The mean nearest-neighbour distance and density of states near the Fermi level of 9 films with (010) faces were computed at the PBE level with GPAW. The table below gives the results.

```
crystal       crystal structure                     film  mean nearest-neighbour distance (Å)  DOS within 0.2 eV of the Fermi level (states/eV per atom)
HfSi(010)             NiAs type                    9.7 Å                                 2.68                                                       0.32
Ca2GeSn(010)               Amm2                    9.4 Å                                 2.92                                                       0.65
TiTaSi4(010)             P2_1/m                    7.2 Å                                 2.48                                                       0.42
HfMoP2(010)                Imm2                    8.6 Å                                 2.48                                                       0.55
Ni2SiGe(010)             Pmc2_1                    5.7 Å                                 2.28                                                       0.65
Ga(010)                       –  12 Å, Ga at the surface                                 2.65                                                       0.57
NbVP2(010)                 Imm2                    6.6 Å                                 2.43                                                       0.65
WMoC(010)                Pna2_1                    9.1 Å                                 2.08                                                       0.61
TiCrO4(010)                Cmmm                    6.5 Å                                 1.86                                                       0.33
```

HfSi(010) and Ga(010) had nearly the same mean nearest-neighbour distance (2.68 Å and 2.65 Å) but clearly different densities of states near the Fermi level (0.32 states/eV per atom and 0.57 states/eV per atom). The mean nearest-neighbour distance and the density of states near the Fermi level showed no evident connection across these crystals.